This table gives the minimum optical phonon frequency, Poisson's ratio and Debye temperature of 8 crystals that contain sodium. All values were calculated with PET-OMat-S using UPET.

```
crystal	min. optical phonon at Γ (cm⁻¹)	Poisson's ratio	elastic Debye temperature (K)
NaLiPd6 (C2/m)	71	0.348	271.68
Na9Pb4 (Cmcm)	12	0.307	134.30
Na2AlGaTe4 (Pc)	26	0.347	140.25
NaTiAs (P4/nmm)	118	0.288	276.41
Na2Cu2WO6 (C2/m)	97	0.251	381.95
Na3I2Br (P-6m2)	27	0.311	148.59
Na2PdAs2 (Cmcm)	37	0.321	178.42
NaTiIN (R3m)	77	0.277	321.07
```

NaTiAs has the highest minimum optical phonon frequency in the table, at 118 cm⁻¹, while the lowest minimum optical phonon frequency, 12 cm⁻¹, belongs to Na9Pb4. Crystals with a higher minimum optical phonon frequency tend to have a higher Debye temperature as well, although the trend is not without exceptions. The tendency does not hold for NaTiAs and Na2Cu2WO6. The minimum optical phonon frequency of NaTiAs is higher (118 cm⁻¹, against 97 cm⁻¹ for Na2Cu2WO6). Its Debye temperature is lower (276.41 K, against 381.95 K).